The following table contains calculated band gap and effective electron mass for 15 crystals of three elements. The calculations used PBE+D3 as implemented in CP2K 2026.2. The crystal structures were relaxed beforehand with PBEsol, a different method from the one used for these values. The mean atomic mass is not a result of the calculations. It follows from the chemical formula.

```
crystal	structure	band gap (eV)	electron mass (mₑ)	mean atomic mass (u)
Li2GeO3	Cmc2_1	3.7	0.531	22.4
MgZnO2	C2/m	2.1	0.271	30.4
AlGaS3	Cm	1.3	0.571	38.6
ZnSiN2	R3m	0.9	0.271	30.4
Ca4As2O	I4/mmm	1.2	0.256	46.6
LaAlO3	Imma	3.7	0.523	42.8
SiGe3O8	R-3	1.5	0.195	31.2
MgZn5O6	P31m	1.2	0.192	37.3
Si3SnO8	Immm	3.4	0.339	27.6
Si4GeC5	P3m1	1.5	0.340	24.5
MgZn4O5	Cm	1.1	0.188	36.6
Zn3CdO4	Cm	0.4	0.087	46.6
Na2GeO3	Cmc2_1	3.1	0.427	27.8
Si2Se3S	C2	2.3	0.494	54.2
Si3SnO8	P2	3.6	0.352	27.6
```

AlGaS3 has the largest effective electron mass in the table, 0.571 mₑ. The smallest value, 0.087 mₑ, belongs to Zn3CdO4. Crystals with a larger band gap generally have a larger effective electron mass as well. Si3SnO8 (Immm) departs from this tendency: its band gap is larger than that of AlGaS3 (3.4 eV against 1.3 eV), yet its effective electron mass is smaller (0.339 mₑ against 0.571 mₑ). For the 5 crystals that contain zinc, the effective electron mass averages 0.202 mₑ. The remaining crystals average 0.403 mₑ.